Calculated values of density of states near the Fermi level and defect formation energy for 12 point defects in crystals that contain niobium are given below. All runs used PBE in Quantum ESPRESSO.

| crystal | crystal structure | defect | DOS within 0.4 eV of the Fermi level (states/eV per atom) | defect formation energy (eV) |
|---|---|---|---|---|
| TaNb4N5 | P-6m2 | N vacancy (site 3 of 3), cell of 39 atoms | 0.237 | 4.41 |
| NbMoN2 | P6_3/mmc | Nb-on-Mo antisite, cell of 32 atoms | 0.299 | -1.33 |
| TaNbC2 | P-6m2 | Nb vacancy, cell of 31 atoms | 0.322 | 6.14 |
| BaSrNb2O6 | Fm-3m | O vacancy, cell of 29 atoms | 0.328 | 6.14 |
| NbMoCN | P3m1 | Mo-on-Nb antisite, cell of 36 atoms | 0.350 | 0.99 |
| Hf3NbN4 | Pm-3m | N vacancy (next to 6 Hf), cell of 31 atoms | 0.386 | 3.06 |
| Ti3NbN4 | P4/mmm | N vacancy (next to 4 Nb and 2 Ti), cell of 31 atoms | 0.444 | 1.43 |
| TiNb3N4 | P-6m2 | Nb vacancy (site 1 of 2), cell of 31 atoms | 0.448 | 3.68 |
| Nb2C | CdI2 type | C vacancy, cell of 26 atoms | 0.601 | 2.72 |
| Nb3Os | Pm-3n | Os vacancy, cell of 31 atoms | 0.798 | 3.34 |
| NbRu3 | Cu3Au type | Ru-on-Nb antisite, cell of 32 atoms | 1.084 | 1.31 |
| Nb6AlSb | Pm-3 | Al vacancy, cell of 31 atoms | 1.140 | 4.29 |

At the top of the range for density of states near the Fermi level stood the Al vacancy in Nb6AlSb with 1.140 states/eV per atom, and at the bottom stood the N vacancy in TaNb4N5 with 0.237 states/eV per atom. No clear relation between the defect formation energy and the density of states near the Fermi level was seen in this table. For the 6 crystals that contain nitrogen, the mean density of states near the Fermi level came to 0.361 states/eV per atom. For the remaining crystals it came to 0.712 states/eV per atom.

The defects were neutral. Their energies were taken with atoms exchanged with the pure elements.